Table of substitution energy and distance to the site's neighbours for aluminium-doped crystals

The table lists substitution energy and distance to the site's neighbours for 11 aluminium-doped crystals, calculated with PBE in the unnamed plane-wave code.

```
crystal	crystal structure	defect	substitution energy (eV)	mean distance to neighbours (Å)
Y2ZnPt	P4/mmm	Al-doped, cell of 32 atoms	-0.087	3.2902
GaSn	I-4m2	Al-doped, cell of 32 atoms	0.318	2.8046
Ti9WGe6	Amm2	Al-doped, cell of 32 atoms	0.938	2.7534
Si3Sn	C2/m	Al-doped, cell of 32 atoms	-0.504	2.5173
KMn2As2	I4/mmm	Al-doped, cell of 25 atoms	-0.387	2.5045
NiSi	Pnma	Al-doped, cell of 32 atoms	-0.104	2.4953
SiGe7	P-43m	Al-doped, cell of 64 atoms	0.152	2.4748
MgZn2S3	R3m	Al-doped, cell of 48 atoms	0.938	2.3251
Sc3InN4	C2/m	Al-doped, cell of 48 atoms	-2.452	2.1804
SiO2	P4_2/mnm	Al-doped, cell of 24 atoms	0.835	1.8725
Si2GeO6	C2	Al-doped, cell of 36 atoms	-1.280	1.7502
```

Substitution energy and distance to the site's neighbours do not follow each other in any evident way here. Of all entries, Al-doped Y2ZnPt has the largest distance to the site's neighbours, 3.2902 Å, and Al-doped Si2GeO6 the smallest, 1.7502 Å.

All defects are treated as neutral, with energies given for exchange of atoms with the pure elements.